# Change in volume per atom and distance to the site's neighbours for a set of point defects in crystals that contain germanium

Listed here are 14 point defects in crystals that contain germanium with their change in volume per atom and distance to the site's neighbours, each obtained from a PET-MAD-S 1.6 calculation in UPET 0.3.1.

| crystal | crystal structure | defect | change in volume (%) | mean distance to neighbours (Å) |
|---|---|---|---|---|
| Ge3N4 | I-43d | 8.33% In | 3.38 | 2.080 |
| Ge7Pb | Pmm2 | Sb-doped, cell of 32 atoms | 1.93 | 2.772 |
| SiGeSn | P3m1 | In-doped, cell of 24 atoms | 1.64 | 2.682 |
| SiGe | wurtzite | 12.5% Ga | 0.86 | 2.419 |
| Si6GeC5 | Cm | 8.33% Ga | 0.69 | 1.972 |
| V3Ge | Pm-3n | Al-doped, cell of 32 atoms | 0.41 | 2.665 |
| Si3Ge3Sn2 | P3m1 | 8.33% Al, −1.5% biaxial strain in the (0001) plane | 0.26 | 2.494 |
| Si3Ge5C4 | Pm | 20% Ga | 0.26 | 2.025 |
| SiGe3 | C2/m | 4.17% Al | 0.24 | 2.429 |
| MgGeP2 | I-42d | Ga-doped, cell of 40 atoms | 0.09 | 2.359 |
| Si2GeSn | P-4m2 | As-doped, +2.4% biaxial strain in the (001) plane, cell of 32 atoms | 0.01 | 2.493 |
| Si3Ge3SnC | Pmm2 | In-doped, cell of 32 atoms | −0.80 | 2.600 |
| Si3GeSn4 | R3m | B-doped, +1% biaxial strain in the (0001) plane, cell of 32 atoms | −0.94 | 2.266 |
| GeSn | C2/m | 16.7% Si, +4.5% biaxial strain in the (010) plane | −2.42 | 3.018 |

The largest change in volume per atom in the table belongs to Ge3N4 with 8.33% In, at 3.38 %, and the smallest to GeSn with 16.7% Si, at −2.42 %. No clear connection between change in volume per atom and distance to the site's neighbours appears in these results. Averaged over the 6 crystals that contain tin, the change in volume per atom is −0.38 %, compared with 0.98 % for all others.